Density and volume per atom computed for crystals that contain selenium

The density and volume per atom given here for 19 crystals that contain selenium are results of SevenNet-0 calculations carried out with SevenNet. Unlike the other values, the mean atomic mass is obtained from the formula alone.

\begin{tabular}{lrrrr}
\hline
crystal & structure & density (g/cm³) & volume per atom (Å³) & mean atomic mass (u) \\
\hline
Sc3GaTe5Se & Pm & 4.98 & 30.730 & 92 \\
Zn4TeSe3 & P-43m & 5.18 & 25.081 & 78 \\
Fe2TeSe & P-6m2 & 7.61 & 17.359 & 80 \\
SrSeO4 & F-43m & 3.52 & 18.106 & 38 \\
FeSbSe3 & R3c & 6.47 & 21.267 & 83 \\
Sn2SeS & Pmn2\_1 & 5.35 & 27.032 & 87 \\
CuSeCN & P6\_3mc & 3.53 & 19.847 & 42 \\
ZrSe2 & P4\_2/nmc & 5.78 & 23.871 & 83 \\
ZnCd3Se2S2 & Pm & 4.91 & 26.407 & 78 \\
Li2Se3C & C2/m & 3.25 & 22.405 & 44 \\
Pb2SeS & Pmn2\_1 & 7.62 & 28.610 & 131 \\
Zn3SeS2 & R3 & 4.40 & 21.348 & 57 \\
Hg4SeS3 & P-43m & 7.24 & 28.020 & 122 \\
LiInSe2 & I-42d & 4.28 & 27.111 & 70 \\
Mg4Se3S & Pm & 2.92 & 26.032 & 46 \\
Cd4TeSeS2 & Pmm2 & 5.08 & 29.436 & 90 \\
Zn4TeSe2S & Amm2 & 4.97 & 24.166 & 72 \\
SrBi2Se6 & P-31m & 5.52 & 32.736 & 109 \\
Sn3Te2Se & P-3m1 & 6.14 & 31.132 & 115 \\
\hline
\end{tabular}

- The largest volume per atom in the table is found for SrBi2Se6 (32.736 Å³), the smallest for Fe2TeSe (17.359 Å³).
- Where the volume per atom is larger, the mean atomic mass is usually higher too.
- An exception is Mg4Se3S: its volume per atom is larger than that of Fe2TeSe (26.032 Å³ against 17.359 Å³), yet its mean atomic mass is lower (46 u against 80 u).